### Tabulated surface energy and density of states near the Fermi level of films that contain thorium

The table below lists the surface energy and density of states near the Fermi level of 11 films that contain thorium, calculated with r2SCAN in VASP.

```
crystal,crystal structure,film,surface energy (J/m²),DOS within 0.2 eV of the Fermi level (states/eV per atom)
ThInNi(10-10),P-62m,18.8 Å,1.476,0.619
ThRu2B2(001),Fddd,10.0 Å,2.243,0.337
ThAu2Si2(100),I4/mmm,6.5 Å,1.235,0.499
Th3LaZn2(110),Fmm2,9.7 Å,1.114,1.106
ThGe2(100),Cmmm,4.0 Å,1.109,0.948
ThSbTe(100),P4/nmm,10.9 Å,0.788,0.426
ThCd2(10-11),P6/mmm,8.0 Å,0.979,0.809
ThPb(11-20),R-3m,7.0 Å,0.944,0.946
ThReB4(010),Cmmm,14.3 Å,2.360,0.270
ThBi2(100),P4/nmm,4.5 Å,0.681,0.334
ThSb2(100),P4/nmm,6.5 Å,1.104,0.788
```

The density of states near the Fermi level and the surface energy show no clear relation in this table. Of all entries, ThReB4(010) shows the highest surface energy and ThBi2(100) the lowest, with values of 2.360 J/m² and 0.681 J/m².